Minimum optical phonon frequency and bulk modulus in crystals that contain zirconium

I ran PBE calculations in the unnamed plane-wave code on 12 crystals that contain zirconium to get their minimum optical phonon frequency and bulk modulus. The table gives the results. Unlike the other columns, the mean atomic mass needs no calculation, since the formula fixes it.

```
crystal             min. optical phonon at Γ (cm⁻¹)  mean atomic mass (u)  bulk modulus (GPa)
ZrTi2N3 (Immm)                                  180                 38.16              258.03
ZrHf3O8 (P1)                                    115                 62.89              193.12
ZrGeO4 (P2/c)                                   114                 37.98              163.81
Zr3GeO8 (C222)                                  112                 39.52              169.02
Ba3ZrSn2O9 (P-3m1)                               89                 58.98              140.30
Ba2ZrTiO6 (Amm2)                                 81                 50.97              122.94
ZrO2 (P4_2/nmc)                                  72                 41.07              164.12
ZrTa2 (Fmmm)                                     59                151.04              144.28
Zr3HfO8 (Pmm2)                                   57                 48.35              167.07
Zr2As3PS12 (Pm)                                  50                 45.72               15.09
CaZrAg2Pb2 (P-62m)                               13                126.91               61.53
Zr4Se3S (Pm-3m)                                -152                 79.23              114.50
```

On the whole, the bulk modulus is higher where the minimum optical phonon frequency is higher. An exception I find is Ba3ZrSn2O9, whose minimum optical phonon frequency (89 cm⁻¹) is higher than that of Zr3HfO8 (57 cm⁻¹) while its bulk modulus (140.30 GPa) is lower than that of Zr3HfO8 (167.07 GPa). A further exception appears when I compare Ba2ZrTiO6 with ZrTa2. Ba2ZrTiO6 has the higher minimum optical phonon frequency of the two, 81 cm⁻¹ against 59 cm⁻¹, yet the bulk modulus of Ba2ZrTiO6 is lower, with 122.94 GPa against 144.28 GPa for ZrTa2. In this set the bulk modulus is lowest for Zr2As3PS12 (15.09 GPa) and highest for ZrTi2N3 (258.03 GPa).

A negative value in this table of phonon frequencies stands for an imaginary frequency. I take that to mean the structure is not stable in this form. Whether all of these crystals can be made is not something these calculations show. Some of them have only been proposed on paper.